The unnamed code was used to calculate elastic constant C13, effective electron mass, elastic constant C12 and elastic constant C33 at the PBEsol level for 16 crystals of space group R-3m that contain nitrogen, and the table reports the values obtained.

| crystal | C13 (GPa) | electron mass (mₑ) | C12 (GPa) | C33 (GPa) |
|---|---|---|---|---|
| ZnCdC2N4 | 86 | 0.694 | 75 | 336 |
| ZnCN2 | 86 | 0.687 | 71 | 413 |
| MgZn3C4N8 | 79 | 0.639 | 65 | 404 |
| Mg3ZnC4N8 | 66 | 0.638 | 52 | 388 |
| Ca3MgC4N8 | 57 | 0.600 | 39 | 236 |
| MgSn3C4N8 | 60 | 0.565 | 41 | 193 |
| HgCN2 | 77 | 0.508 | 72 | 209 |
| Sc2GaIn2N5 | 102 | 0.454 | 135 | 380 |
| Sc3InN4 | 101 | 0.417 | 111 | 399 |
| YGaN2 | 100 | 0.403 | 146 | 345 |
| Y4InN5 | 91 | 0.306 | 100 | 322 |
| YSc2Al2N5 | 97 | 0.296 | 130 | 459 |
| Ga4InN5 | 92 | 0.226 | 135 | 475 |
| Ge5SnN8 | 87 | 0.179 | 123 | 467 |
| HfGe5N8 | 104 | 0.172 | 129 | 391 |
| Ge3Sn3N8 | 90 | 0.126 | 122 | 429 |

On the whole, elastic constant C12 decreases as effective electron mass increases. Entries with a larger effective electron mass mostly show a lower elastic constant C12. YGaN2 and Ge3Sn3N8 deviate from this tendency. YGaN2 has the larger effective electron mass of the two (0.403 mₑ against 0.126 mₑ), yet its elastic constant C12 is higher than that of Ge3Sn3N8 (146 GPa against 122 GPa). The comparison of ZnCdC2N4 with MgSn3C4N8 gives a further deviation. Although the effective electron mass of ZnCdC2N4 is larger (0.694 mₑ against 0.565 mₑ), the elastic constant C12 of ZnCdC2N4 is higher (75 GPa against 41 GPa). Effective electron mass ranges from 0.126 mₑ for Ge3Sn3N8 to 0.694 mₑ for ZnCdC2N4. Splitting the table into the 3 crystals that contain germanium and the remainder gives mean effective electron masses of 0.159 mₑ and 0.495 mₑ, respectively.